**Crystals of three elements: calculated mean nearest-neighbour distance, density of states near the Fermi level and formation energy**

Below are mean nearest-neighbour distance, density of states near the Fermi level and formation energy for 6 crystals of three elements. All numbers come from PBE calculations run in the unnamed code.

| crystal | structure | mean nearest-neighbour distance (Å) | DOS within 0.2 eV of the Fermi level (states/eV per atom) | formation energy (eV/atom) |
|---|---|---|---|---|
| TaNb4N5 | I4/mmm | 2.1863 | 0.494 | −0.95 |
| GaB3As4 | R3m | 2.1224 | 0.054 | 0.06 |
| Al4NiCu2 | R3m | 2.5808 | 0.436 | −0.05 |
| Zr3Ti2N5 | R-3m | 2.2226 | 0.384 | −1.68 |
| Ta6C2N | P312 | 2.1760 | 0.315 | −0.72 |
| Fe3RuN | C2 | 1.9023 | 0.892 | 0.22 |

Of all entries, Al4NiCu2 has the largest mean nearest-neighbour distance (2.5808 Å) and Fe3RuN the smallest (1.9023 Å). Sorting by mean nearest-neighbour distance puts the crystals roughly, but not strictly, in order of falling formation energy. Al4NiCu2 and TaNb4N5 go against this: Al4NiCu2 has the larger mean nearest-neighbour distance (2.5808 Å against 2.1863 Å), yet its formation energy is higher, −0.05 eV/atom against −0.95 eV/atom.